## Crystals that contain hafnium: density and volume per atom

Logged here are 10 crystals that contain hafnium with their density and volume per atom, computed at the CHGNet 0.3.0 level using the chgnet package. The mean atomic mass is not a calculated result. It follows directly from the formula.

| crystal | structure | mean atomic mass (u) | density (g/cm³) | volume per atom (Å³) |
|---|---|---|---|---|
| HfTaSi | Amm2 | 129.17 | 12.3 | 17.492 |
| Hf3Ge2 | P4/mbm | 136.15 | 11.9 | 18.989 |
| HfIn | CsCl type | 146.66 | 11.3 | 21.634 |
| Hf2TiN3 | Immm | 74.48 | 11.2 | 11.060 |
| ZrHfN2 | C2/m | 74.43 | 10.3 | 11.944 |
| ZrHfO2 | P321 | 75.43 | 9.6 | 13.094 |
| HfSnO4 | R-3m | 60.20 | 9.0 | 11.114 |
| HfSnO4 | Cmmm | 60.20 | 7.9 | 12.678 |
| HfSn3O8 | P2/m | 55.22 | 7.3 | 12.629 |
| HfTi3O8 | P2/m | 37.51 | 5.6 | 11.172 |

The largest volume per atom in the table belongs to HfIn (21.634 Å³), and the smallest to Hf2TiN3 (11.060 Å³). Mean atomic mass and volume per atom broadly go together here: a higher mean atomic mass usually comes with a larger volume per atom. Compare Hf2TiN3 and HfSn3O8. Although Hf2TiN3 has the higher mean atomic mass (74.48 u, with 55.22 u for HfSn3O8), its volume per atom is smaller, at 11.060 Å³ against 12.629 Å³. Mean volume per atom: 12.137 Å³ for the 5 crystals that contain oxygen, 16.224 Å³ for all the others.